The table lists the mean nearest-neighbour distance, ionisation energy and surface energy of 14 films with (100) faces, calculated with PBEsol in VASP.

| crystal | crystal structure | film | mean nearest-neighbour distance (Å) | ionisation energy (eV) | surface energy (J/m²) |
|---|---|---|---|---|---|
| SnSiO4(100) | Pmn2_1 | 8.9 Å | 1.813 | 6.413 | 1.383 |
| SrCu2O3(100) | Cmmm | 7.8 Å | 1.975 | 4.297 | 0.896 |
| Mg4ZnO5(100) | C2/m | 12.9 Å | 2.000 | 4.289 | 3.123 |
| SrHfO3(100) | I4/mcm | 5.7 Å | 2.076 | 5.342 | 1.191 |
| Ga5P4N(100) | Imm2 | 7.4 Å | 2.161 | 5.510 | 0.802 |
| YSc2In3N6(100) | C2/m | 20.9 Å | 2.264 | 4.401 | 1.196 |
| AlGa2P3(100) | C2 | 17.3 Å | 2.345 | 5.422 | 0.966 |
| Zn6TeSe3S2(100) | C2 | 17.9 Å | 2.362 | 5.473 | 0.463 |
| Ga5As3P2(100) | Imm2 | 5.9 Å | 2.376 | 5.148 | 0.810 |
| Al5SbAs4(100) | I-4m2 | 4.1 Å | 2.425 | 5.082 | 0.632 |
| CdHg4S5(100) | Imm2 | 6.2 Å | 2.486 | 5.583 | 0.311 |
| Cd5SeS4(100) | Imm2 | 8.3 Å | 2.486 | 5.937 | 0.396 |
| NaZnP(100) | P4/nmm | 6.0 Å | 2.560 | 3.860 | 0.652 |
| Ga3In2Sb5(100) | Imm2 | 6.7 Å | 2.684 | 4.671 | 0.525 |

Crystals with a larger mean nearest-neighbour distance mostly have a lower surface energy. Compare YSc2In3N6(100) and SrCu2O3(100): the mean nearest-neighbour distance is 2.264 Å for YSc2In3N6(100) and 1.975 Å for SrCu2O3(100), while the surface energy is 1.196 J/m² and 0.896 J/m². So the crystal with the larger mean nearest-neighbour distance here has the higher surface energy. SrCu2O3(100) and Mg4ZnO5(100) show that a similar mean nearest-neighbour distance need not mean a similar surface energy. The mean nearest-neighbour distances are 1.975 Å and 2.000 Å, the surface energies 0.896 J/m² and 3.123 J/m². Of all entries, Ga3In2Sb5(100) has the largest mean nearest-neighbour distance (2.684 Å) and SnSiO4(100) the smallest (1.813 Å).